The table below lists the density, band gap, volume per atom and effective hole mass of 6 crystals of space group P2/m, all calculated with LDA in VASP 6.6.1.

| crystal | density (g/cm³) | band gap (eV) | volume per atom (Å³) | hole mass (mₑ) |
|---|---|---|---|---|
| HfTi3O8 | 5.9 | 2.0 | 10.59 | 2.112 |
| ZrHf3O8 | 8.6 | 3.7 | 12.19 | 1.910 |
| FeRuS4 | 5.7 | 0.7 | 13.85 | 0.832 |
| AlCdS2Cl | 3.7 | 1.2 | 21.57 | 0.777 |
| YScAl2N4 | 4.9 | 0.5 | 10.32 | 0.472 |
| PtSnS4 | 6.3 | 0.5 | 19.41 | 0.428 |

If we separate the 3 crystals that contain sulfur from the others, their mean band gap is 0.8 eV against 2.1 eV. There is a general tendency in the table for the effective hole mass to be larger when the band gap is larger. The trend does not hold for ZrHf3O8 and HfTi3O8. With 3.7 eV, ZrHf3O8 has the larger band gap (against 2.0 eV for HfTi3O8), but its effective hole mass is smaller: 1.910 mₑ against 2.112 mₑ.